The table below lists the formation energy and density of 9 crystals that contain antimony. All values were calculated with PBEsol in the unnamed plane-wave code.

```
crystal              formation energy (eV/atom)  density (g/cm³)
ScIn4SbAs5N (P3m1)                      -0.0439              5.2
In3SbAsN (P3m1)                          0.1699              6.1
GaInSb2 (P-4m2)                         -0.0824              5.6
BiSb7 (R3m)                              0.0093              7.2
CoSb6Te2 (P-62m)                         0.1323              7.5
AlGaInSb2P (C222_1)                     -0.1621              4.9
In6Sb2AsP3 (P31m)                       -0.1152              5.3
NiCu2Sb (Heusler)                        0.1364              9.3
Al3SbAsN (P3m1)                         -0.1915              4.0
```

Looking down the table, one sees that the formation energy mostly follows the density: crystals with a higher density usually have a higher formation energy. The trend does not hold for CoSb6Te2 and In3SbAsN. Although CoSb6Te2 has the higher density of the two (7.5 g/cm³ against 6.1 g/cm³), its formation energy is lower than that of In3SbAsN (0.1323 eV/atom against 0.1699 eV/atom). The density ranges from 4.0 g/cm³ for Al3SbAsN to 9.3 g/cm³ for NiCu2Sb.